### A table of crystals of space group I-42m that contain sulfur with their band gap, formation energy and lattice parameter c

Below are 12 crystals of space group I-42m that contain sulfur. Their band gap, formation energy and lattice parameter c come from PBE calculations carried out in SIESTA.

| crystal | band gap (eV) | formation energy (eV/atom) | c (Å) |
|---|---|---|---|
| MnCu2SnS4 | 0.00 | −0.464 | 10.90 |
| ZnAg2PbS4 | 0.00 | −0.254 | 12.13 |
| Cu2ZnSnS4 | 0.00 | −0.509 | 10.97 |
| ZnAg2SnS4 | 0.22 | −0.364 | 12.32 |
| ZnAg2GeS4 | 0.46 | −0.339 | 12.21 |
| Zr3HfS8 | 0.88 | −1.447 | 12.89 |
| ZnAg2SiS4 | 1.19 | −0.458 | 12.12 |
| Li2TiCu2S4 | 1.47 | −0.929 | 10.25 |
| TiCu4S4 | 1.47 | −0.590 | 10.71 |
| Mg2GaCuS4 | 1.58 | −1.014 | 11.06 |
| Li4TiS4 | 2.39 | −1.386 | 10.83 |
| Li3PS4 | 2.78 | −1.027 | 10.16 |

Of all entries, ZnAg2PbS4 has the highest formation energy (−0.254 eV/atom) and Zr3HfS8 has the lowest (−1.447 eV/atom). The formation energy and the band gap tend to move in opposite directions: a higher formation energy usually means a smaller band gap.

The tendency does not hold for ZnAg2GeS4 and MnCu2SnS4. Although ZnAg2GeS4 has the higher formation energy, −0.339 eV/atom compared with −0.464 eV/atom, its band gap of 0.46 eV is larger than the 0.00 eV of MnCu2SnS4. MnCu2SnS4 and ZnAg2SiS4 have nearly the same formation energy, −0.464 eV/atom and −0.458 eV/atom, but clearly different band gaps, 0.00 eV and 1.19 eV.

Calculations with PBE tend to give band gaps below experiment.